## Computed mean nearest-neighbour distance, basal-plane lattice thermal conductivity at 300 K, Poisson's ratio and bulk modulus for crystals of space group I-4

The table lists the mean nearest-neighbour distance, basal-plane lattice thermal conductivity at 300 K, Poisson's ratio and bulk modulus of 6 crystals of space group I-4. All values were calculated with PET-OMAD-S in UPET.

```
crystal	mean nearest-neighbour distance (Å)	basal-plane lattice thermal conductivity at 300 K (W/(m K))	Poisson's ratio	bulk modulus (GPa)
BPO4	1.478	49.04	0.1035	55
BAsO4	1.515	46.97	0.1811	54
BPS4	1.945	14.62	0.2071	43
BPSe4	2.085	4.44	0.2480	28
MgAl2GeN4	1.909	82.65	0.2631	176
Si9Sn	2.374	23.34	0.2694	81
```

Crystals with a higher bulk modulus mostly have a higher basal-plane lattice thermal conductivity at 300 K as well. Compare Si9Sn with BPO4. Si9Sn has a bulk modulus of 81 GPa, BPO4 one of 55 GPa. Still, Si9Sn has a lower basal-plane lattice thermal conductivity at 300 K, with 23.34 W/(m K) against 49.04 W/(m K).